Static permittivity, density, mean nearest-neighbour distance and refractive index for a set of crystals that contain sulfur

The following 7 crystals that contain sulfur are listed with their static permittivity, density, mean nearest-neighbour distance and refractive index, as calculated with r2SCAN in the unnamed program.

```
crystal   structure  static relative permittivity  density (g/cm³)  mean nearest-neighbour distance (Å)  long-wavelength refractive index
La4C4S3O         Cm                          16.6            4.544                                2.166                               2.3
Zn7CdS8        P3m1                           8.7            4.239                                2.342                               2.3
Zn4SeS3          Pm                           8.7            4.456                                2.348                               2.4
La2HSeSF      P-6m2                          16.7            5.729                                2.629                               2.5
Th2SeSO2       P4mm                          25.3            9.050                                2.623                               2.7
ScCuS2        I-42d                          10.3            3.434                                2.355                               2.7
ZrHfS4           Pc                          22.4            5.507                                2.534                               3.2
```

The largest mean nearest-neighbour distance in the table belongs to La2HSeSF (2.629 Å), the smallest to La4C4S3O (2.166 Å). The mean nearest-neighbour distance generally follows the refractive index. A higher refractive index usually comes with a larger mean nearest-neighbour distance, though not in every case. ZrHfS4 and La2HSeSF go against this tendency. The refractive index of ZrHfS4 is higher (3.2 against 2.5), while its mean nearest-neighbour distance is smaller: 2.534 Å against 2.629 Å.